# Calculated volume per atom and density of crystals of two elements

Listed here are 9 crystals of two elements together with their volume per atom and density. The calculations used PBE as implemented in the unnamed plane-wave code.

\begin{tabular}{lrr}
\hline
crystal & volume per atom (Å³) & density (g/cm³) \\
\hline
Cs2Zn (P6/mmm) & 67.04 & 2.7 \\
Si2B3 (R-3m) & 9.15 & 3.2 \\
PN2 (rutile) & 7.87 & 4.1 \\
SnCl (Pmmm) & 27.93 & 4.6 \\
MoF2 (R3m) & 13.43 & 5.5 \\
InSb (P3\_121) & 32.64 & 6.0 \\
Sn2F (antifluorite) & 23.46 & 6.0 \\
Zr5Si (R32) & 21.43 & 6.3 \\
Os2Ge (antifluorite) & 16.19 & 15.5 \\
\hline
\end{tabular}

The volume per atom is largest for Cs2Zn and smallest for PN2, at 67.04 Å³ and 7.87 Å³ respectively. Volume per atom does not follow density in any clear way here. Density is the mean atomic mass divided by the volume per atom. With mass in u and volume in Å³, multiplying by 1.6605 gives g/cm³.